# Maximum shift of a host atom and defect formation energy for a set of carbon interstitials

For 9 carbon interstitials, the maximum shift of a host atom and defect formation energy were calculated with PBE using the unnamed code, and the results are collected in the following table.

| crystal | crystal structure | defect | max. shift of a host atom (Å) | defect formation energy (eV) |
|---|---|---|---|---|
| SiC | P6_3mc | C interstitial, cell of 33 atoms | 0.9 | 6.57 |
| LiTiO2 | I4_1/amd | C interstitial, cell of 33 atoms | 0.9 | 4.93 |
| Au | hcp | C interstitial, cell of 37 atoms | 0.1 | 3.79 |
| Nb3CN2 | Amm2 | C interstitial, cell of 31 atoms | 0.2 | 2.86 |
| CrAgTe2 | R3m | C interstitial, cell of 29 atoms | 2.6 | 2.86 |
| TiSi | Pnma | C interstitial, cell of 33 atoms | 0.2 | 1.66 |
| TiNbAl2Ru4 | R-3m | C interstitial, cell of 33 atoms | 0.4 | 1.28 |
| Zr3Mo3Bi2 | R32 | C interstitial, cell of 33 atoms | 0.3 | 0.56 |
| Ge3C | P2/m | C interstitial, cell of 33 atoms | 1.6 | -1.09 |

The maximum shift of a host atom spans from 0.1 Å for the C interstitial in Au up to 2.6 Å for the C interstitial in CrAgTe2. Here, maximum shift of a host atom and defect formation energy vary without any clear connection between them. Energies of the defects are given for atoms exchanged with the pure elements, and the defects themselves are neutral.